We calculated density of states near the Fermi level, surface energy and work function for 9 films with (100) faces with PBEsol in Quantum ESPRESSO, and the results are collected in the table below.

| crystal | crystal structure | film | DOS within 0.2 eV of the Fermi level (states/eV per atom) | surface energy (J/m²) | work function (eV) |
|---|---|---|---|---|---|
| Na2LiTe3(100) | Cmcm | 7.0 Å | 0.3 | 0.307 | 3.51 |
| InHg2(100) | I4/mmm | 3.7 Å | 0.6 | 0.487 | 4.00 |
| Ag3Sb(100) | Pmmn | 4.8 Å | 0.2 | 0.660 | 4.38 |
| TiNiSi2(100) | Pmn2_1 | 7.6 Å | 0.5 | 1.628 | 4.35 |
| ZrTiSi2(100) | P2_1/m | 15.4 Å | 0.5 | 2.029 | 3.60 |
| TiNb(100) | Cmmm | 6.4 Å | 1.4 | 2.209 | 3.55 |
| TaNbRu2(100) | P2/m | 13.5 Å | 0.6 | 2.479 | 4.50 |
| TiCoNiSi2(100) | I-4m2 | 5.4 Å | 1.2 | 2.580 | 4.66 |
| V3B4(100) | Immm | 5.9 Å | 0.5 | 4.217 | 4.68 |

In most cases a higher surface energy goes along with a larger work function. The trend breaks for TiNb(100) and Ag3Sb(100). With 2.209 J/m² against 0.660 J/m², the surface energy of TiNb(100) is higher, while its work function of 3.55 eV is smaller than the 4.38 eV of Ag3Sb(100). For surface energy, the range runs from 0.307 J/m² for Na2LiTe3(100) up to 4.217 J/m² for V3B4(100).